I used GPAW with revPBE to calculate the densities of states near the Fermi level of 18 crystals of three elements. The table collects the results. For the structures I relied on a prior relaxation with r2SCAN. The column with the mean atomic mass is taken from the formula, not from the calculations.

| crystal | DOS within 0.2 eV of the Fermi level (states/eV per atom) | mean atomic mass (u) |
|---|---|---|
| WSiGe (Fdd2) | 0.38 | 95 |
| BaPd2As2 (P4/mmm) | 0.39 | 100 |
| SiGe3Pb2 (Cm) | 0.10 | 110 |
| TaVS5 (I4mm) | 0.58 | 56 |
| Mg3WS6 (Fm-3m) | 0.53 | 45 |
| TiSiGe (Fdd2) | 0.37 | 50 |
| Ti2SiGe3 (Cm) | 0.55 | 57 |
| LaPd2As2 (I4/mmm) | 0.33 | 100 |
| Pt6Si2Ge (P-6) | 0.20 | 144 |
| HfTi3C4 (C2/m) | 0.15 | 46 |
| LaGa2Pd2 (I4/mmm) | 0.80 | 98 |
| Pd6SiGe2 (P-6) | 0.22 | 90 |
| VWO5 (I4mm) | 0.32 | 45 |
| TaNbS5 (I4mm) | 0.45 | 62 |
| NbW2Mo3 (Cmm2) | 0.49 | 125 |
| HfTa3C4 (C2/m) | 0.29 | 96 |
| Zr3HfC4 (C2/m) | 0.15 | 63 |
| Cd2AsI (P-6m2) | 0.22 | 107 |

The mean atomic mass and the density of states near the Fermi level do not appear to be related in any clear way here. Separating out the 3 crystals that contain hafnium gives a mean density of states near the Fermi level of 0.20 states/eV per atom for them and 0.40 states/eV per atom for the rest.